Calculated values (PBEsol, VASP 6.6.1) of the density and mean nearest-neighbour distance are tabulated for 14 crystals of space group Cm. Mean atomic masses are taken from the formulas, not from the calculations.

| crystal | mean atomic mass (u) | density (g/cm³) | mean nearest-neighbour distance (Å) |
|---|---|---|---|
| Ni4SiGe3 | 60.1 | 7.766 | 2.37 |
| Zr2N2O | 45.3 | 6.300 | 2.12 |
| Al2Ga9InN12 | 40.2 | 5.799 | 1.93 |
| AlGaIn4Sb4As2 | 99.4 | 5.436 | 2.61 |
| ScGa3N4 | 38.8 | 5.330 | 1.96 |
| ScAl2GaInN5 | 35.3 | 4.790 | 1.94 |
| Al3Ga2InPN5 | 36.4 | 4.647 | 1.97 |
| Li4AsP3Se8 | 51.7 | 4.321 | 2.40 |
| AlGaPN | 35.4 | 3.931 | 2.05 |
| AlGa2P3 | 43.2 | 3.548 | 2.36 |
| Si6SnC | 37.4 | 3.386 | 2.16 |
| Sc2AlGaS5O | 36.3 | 3.315 | 2.24 |
| Ba2Sr2Mg2P3Cl3 | 58.1 | 3.270 | 2.71 |
| Mg6Cd2SeS7 | 42.1 | 2.974 | 2.46 |

Ba2Sr2Mg2P3Cl3 has the largest mean nearest-neighbour distance (2.71 Å) and Al2Ga9InN12 the smallest mean nearest-neighbour distance (1.93 Å). Where the mean nearest-neighbour distance is larger, the mean atomic mass is mostly higher too. An exception is AlGaPN: its mean nearest-neighbour distance is larger than that of Al2Ga9InN12 (2.05 Å against 1.93 Å), yet its mean atomic mass is lower (35.4 u against 40.2 u).

Whether each of these crystals can actually be made is not established by such calculations, and some are known only on paper.